Using the unnamed code at the r2SCAN level, we computed the density, density of states near the Fermi level and mean nearest-neighbour distance of 17 crystals of space group I-4m2. The table collects these results. The mean atomic mass is included for comparison. It is taken from the formula and does not depend on the calculations.

| crystal | density (g/cm³) | DOS within 0.2 eV of the Fermi level (states/eV per atom) | mean atomic mass (u) | mean nearest-neighbour distance (Å) |
|---|---|---|---|---|
| SiC | 3.115 | 0.222 | 20.05 | 1.824 |
| Si5C | 2.559 | 0.033 | 25.41 | 2.168 |
| TiSiN | 4.419 | 0.705 | 29.99 | 1.907 |
| VSbO4 | 5.368 | 0.109 | 39.45 | 1.986 |
| BaMgSi3 | 3.633 | 0.292 | 49.18 | 2.812 |
| NbAl2Co | 5.969 | 0.693 | 51.45 | 2.703 |
| VRuN | 8.479 | 0.786 | 55.34 | 1.990 |
| ZrHfNb2N4 | 9.419 | 0.428 | 63.94 | 2.229 |
| TaWO4 | 10.553 | 0.220 | 71.46 | 1.992 |
| CaCoNiSn2 | 6.426 | 0.500 | 79.02 | 2.683 |
| ZrTi2WGe4 | 7.693 | 0.551 | 82.66 | 2.583 |
| NbAl2Pt | 9.078 | 0.750 | 85.49 | 2.701 |
| ZrHfW2N4 | 13.183 | 0.506 | 86.68 | 2.189 |
| RuWN | 14.067 | 0.724 | 99.64 | 2.069 |
| GaGeSbTe4 | 6.226 | 0.434 | 110.64 | 2.916 |
| GaIn2Bi3 | 7.052 | 0.072 | 154.38 | 2.849 |
| SnPb | 9.009 | 0.512 | 162.95 | 3.145 |

Crystals with a higher density mostly have a higher mean atomic mass as well, although this is a tendency rather than a strict rule. The tendency does not hold for ZrHfNb2N4 and GaGeSbTe4. The density of ZrHfNb2N4 is higher, 9.419 g/cm³ against 6.226 g/cm³, but its mean atomic mass, 63.94 u, is lower than that of GaGeSbTe4, 110.64 u. Why is GaGeSbTe4 less dense than ZrHfNb2N4 when its atoms are heavier? Density is the mean atomic mass divided by the volume per atom, and the volume per atom of GaGeSbTe4, 29.51 Å³, is well above the 11.27 Å³ of ZrHfNb2N4. That is the full explanation.